What we had here were 13 crystals of space group F-43m, and for each of them we calculated the electron mean free path at 300 K and formation energy with r2SCAN, using the unnamed code.

| crystal | electron mean free path at 300 K (nm) | formation energy (eV/atom) |
|---|---|---|
| InCu4Sn | 15.50 | 0.04 |
| TiNiWMo | 1.55 | -0.03 |
| TaNb2W | 5.13 | -0.04 |
| TiCu4Ru | 2.43 | -0.04 |
| TiNbMo2 | 4.33 | -0.06 |
| TaVRuW | 19.37 | -0.17 |
| TiCu4Ir | 3.12 | -0.19 |
| Li2ZnAl | 17.96 | -0.23 |
| ZrNi4Cu | 8.84 | -0.34 |
| HfTaAl4 | 9.38 | -0.38 |
| ZrInNi4 | 4.04 | -0.38 |
| TiAlNiCu | 5.28 | -0.51 |
| TiAlCuIr | 1.99 | -0.72 |

The longest electron mean free path at 300 K in the table belonged to TaVRuW (19.37 nm), and the shortest electron mean free path at 300 K belonged to TiNiWMo (1.55 nm). Put side by side, electron mean free path at 300 K and formation energy showed no clear relation for these crystals.